Recorded below are the density, volume per atom, Fermi velocity and density of states near the Fermi level of 6 crystals that contain ruthenium. Every value was calculated with r2SCAN+SOC using VASP 6.6.1.

| crystal | structure | density (g/cm³) | volume per atom (Å³) | mean Fermi velocity (×10⁵ m/s) | DOS within 0.2 eV of the Fermi level (states/eV per atom) |
|---|---|---|---|---|---|
| AgRu | CsCl type | 11.32 | 15.3 | 3.496 | 1.51 |
| PtRu | CsCl type | 16.63 | 14.8 | 3.567 | 1.48 |
| ScRu | CsCl type | 7.39 | 16.4 | 5.503 | 0.85 |
| AlRu | CsCl type | 8.00 | 13.3 | 5.725 | 0.75 |
| Nb2CuRu | P4/mmm | 9.32 | 15.6 | 3.204 | 0.74 |
| Al2CuRu | P4/mmm | 6.91 | 13.1 | 6.984 | 0.28 |

The Fermi velocity and the volume per atom broadly run against each other: crystals whose Fermi velocity is higher mostly have a smaller volume per atom. A departure from this is found for ScRu and AgRu. Although the Fermi velocity of ScRu is higher (5.503 ×10⁵ m/s versus 3.496 ×10⁵ m/s), its volume per atom is larger (16.4 Å³ versus 15.3 Å³). Of the crystals in the table, ScRu has the largest volume per atom, at 16.4 Å³, and Al2CuRu the smallest, at 13.1 Å³.